## Results for point defects in crystals that contain oxygen: gap between filled and empty levels and maximum atomic spin moment

The table below lists the gap between filled and empty levels and maximum atomic spin moment of 13 point defects in crystals that contain oxygen, calculated with PBEsol+D3(BJ) in GPAW 26.7.0. Note the two steps: the structures were relaxed with PBEsol, and the properties were calculated afterwards with a different method.

```
crystal     crystal structure                             defect  gap between filled and empty levels (eV)  max. spin moment of an atom (μB)
SiO2                 P4_12_12  Cu interstitial, cell of 25 atoms                                     0.000                              0.24
Al3InO6                    R3         Sn-doped, cell of 40 atoms                                     0.000                              0.25
AlGaO3                      –  Hg-doped, sheet, cell of 35 atoms                                     0.000                              0.09
GeSnO4                   Cmmm          P-doped, cell of 24 atoms                                     0.000                              0.26
Al3GaO6                    R3         Pb-doped, cell of 40 atoms                                     0.000                              0.24
Mg2ZnO3                 P-3m1         Au-doped, cell of 24 atoms                                     0.034                              0.48
ZnSnO3                   C2/m                            16.7% N                                     0.051                              0.28
SiGe3O8                    C2         Al-doped, cell of 48 atoms                                     0.058                              0.12
CdSeO3                   Pnma                             25% Sb                                     0.148                              0.21
CaLi2GeSO3                 Cm         Sb-doped, cell of 32 atoms                                     0.192                              0.17
GeC3O8                     C2         Sb-doped, cell of 24 atoms                                     0.278                              0.17
LiAlO2               P4_12_12       Al vacancy, cell of 31 atoms                                     0.314                              0.37
Si2GeO6                    C2         Sb-doped, cell of 36 atoms                                     0.631                              0.20
```

No clear connection between the maximum atomic spin moment and the gap between filled and empty levels can be seen in this table. The 5 crystals that contain germanium have a mean gap between filled and empty levels of 0.232 eV, the others one of 0.068 eV.